The density, formation energy and volume per atom of crystals of space group R3m

The table lists the density, formation energy and volume per atom of 11 crystals of space group R3m, calculated with SevenNet-0 in SevenNet.

```
crystal	density (g/cm³)	formation energy (eV/atom)	volume per atom (Å³)
V2GeC	6.462	-0.540	12.0
Ti4CrFe2Pt	8.251	-0.517	13.8
InB3Sb2P2	5.177	0.199	18.2
BaHfO2	7.042	-2.439	20.5
In5SbP2N2	5.592	0.133	23.3
MnCdS2	3.988	-0.594	24.1
ZnCoTe2	5.992	-0.183	26.3
CdHgS2	5.860	-0.380	26.7
Mg2TeS	3.048	-1.103	28.4
Ga2In3Sb2As3	5.308	-0.191	29.8
Ba3Na2Sr3	2.790	0.012	53.6
```

Among these crystals, the density of Ti4CrFe2Pt is highest, at 8.251 g/cm³. That of Ba3Na2Sr3 is lowest, at 2.790 g/cm³. Crystals with a higher density tend to have a smaller volume per atom. ZnCoTe2 departs from this trend: its density of 5.992 g/cm³ exceeds the 5.177 g/cm³ of InB3Sb2P2, yet its volume per atom of 26.3 Å³ is larger than the 18.2 Å³ of InB3Sb2P2. A larger volume per atom would lower the density of ZnCoTe2, but its atoms weigh 95 u on average, compared with 57 u for InB3Sb2P2. The heavier atoms make ZnCoTe2 the denser of the two.